# Summary of surface energy and mean nearest-neighbour distance for films that contain nitrogen

The following table summarises surface energy and mean nearest-neighbour distance for 7 films that contain nitrogen. The values were computed in the chgnet package at the CHGNet 0.3.0+D3(BJ) level.

| crystal | crystal structure | film | surface energy (J/m²) | mean nearest-neighbour distance (Å) |
|---|---|---|---|---|
| Ge3N4(0001) | P6_3/m | 7.7 Å | 1.67 | 1.81 |
| Sc2InN3(100) | C2/m | 4.8 Å | 1.70 | 2.17 |
| MgSiN2(100) | Pna2_1 | 13.3 Å | 1.97 | 1.80 |
| Si2GeN4(100) | P2_1/m | 13.5 Å | 1.76 | 1.74 |
| YSc2InN4(100) | I-4m2 | 6.9 Å | 0.92 | 2.22 |
| AlGa4InN6(010) | Cm | 14.7 Å | 1.35 | 1.92 |
| Si3N4(0001) | P6_3/m | 5.9 Å | 2.60 | 1.67 |

The mean nearest-neighbour distance and the surface energy tend to move in opposite directions, a larger mean nearest-neighbour distance usually being accompanied by a lower surface energy. One departure from this is found for Sc2InN3(100) compared with Ge3N4(0001). The mean nearest-neighbour distance is larger for Sc2InN3(100) (2.17 Å against 1.81 Å), but the surface energy is higher (1.70 J/m² against 1.67 J/m²). The mean nearest-neighbour distance is largest for YSc2InN4(100), with 2.22 Å, and smallest for Si3N4(0001), with 1.67 Å.